## Crystals of space group Amm2 that contain phosphorus, with calculated band gaps

Listed below are 10 crystals of space group Amm2 that contain phosphorus together with their band gaps. The values come from r2SCAN calculations performed in VASP 6.6.1. Of the quantities listed, the mean atomic mass is the one determined by the formula and not by the calculations.

| crystal | band gap (eV) | mean atomic mass (u) |
|---|---|---|
| B4SbP3 | 0.6 | 32 |
| In4SbP3 | 0.0 | 84 |
| TaCr2WP4 | 0.0 | 74 |
| TaNb4P5 | 0.0 | 71 |
| Al4SbP3 | 0.7 | 40 |
| Ga4SbAsP2 | 0.4 | 67 |
| B4PN3 | 0.8 | 15 |
| Ga4SbP3 | 0.4 | 62 |
| Sc3Ir2RuP3 | 0.0 | 79 |
| Al3In3Sb2AsP3 | 0.2 | 70 |

Replacing one element by the next one down its group does not change the band gap in a single direction: B4SbP3 0.6 eV, Al4SbP3 0.7 eV, Ga4SbP3 0.4 eV, In4SbP3 0.0 eV. Taken as a whole, the entries with a larger band gap show a lower mean atomic mass in most cases. The trend does not hold for Al4SbP3 and B4SbP3. Although the band gap of Al4SbP3 is larger (0.7 eV compared with 0.6 eV), its mean atomic mass of 40 u is higher than the 32 u of B4SbP3.